# A look at Fermi velocities across crystals of space group P4/mmm

We calculated Fermi velocities for 15 crystals of space group P4/mmm with LDA, using VASP 6.6.1, and put the results in the table below. The geometries come from an earlier relaxation with PBEsol. The mean atomic mass follows directly from the chemical formula, so no calculation was needed for it.

```
crystal,mean atomic mass (u),mean Fermi velocity (×10⁵ m/s)
FePt,125.5,4.573
NiW,121.3,3.993
TiTaRu2,107.7,3.443
TaWCN,97.7,6.462
Ga2FePt,97.6,4.524
Cd2SeS,84.0,3.826
LaMnGa2,83.3,2.559
CoRu,80.0,3.897
CuMo,79.7,5.825
Mn2GaRh,70.6,2.441
TiTaC2,63.2,6.905
Al2CoRu,53.5,3.771
TiNbC2,41.2,6.343
TiVC2,30.7,4.370
Ti2CN,30.4,5.998
```

Of all the crystals listed, TiTaC2 comes out with the highest Fermi velocity, 6.905 ×10⁵ m/s, while Mn2GaRh has the lowest, 2.441 ×10⁵ m/s. As far as this table goes, mean atomic mass and Fermi velocity look unrelated. Fermi velocity increases step by step as one element moves down its group: TiVC2 4.370 ×10⁵ m/s, TiNbC2 6.343 ×10⁵ m/s, TiTaC2 6.905 ×10⁵ m/s.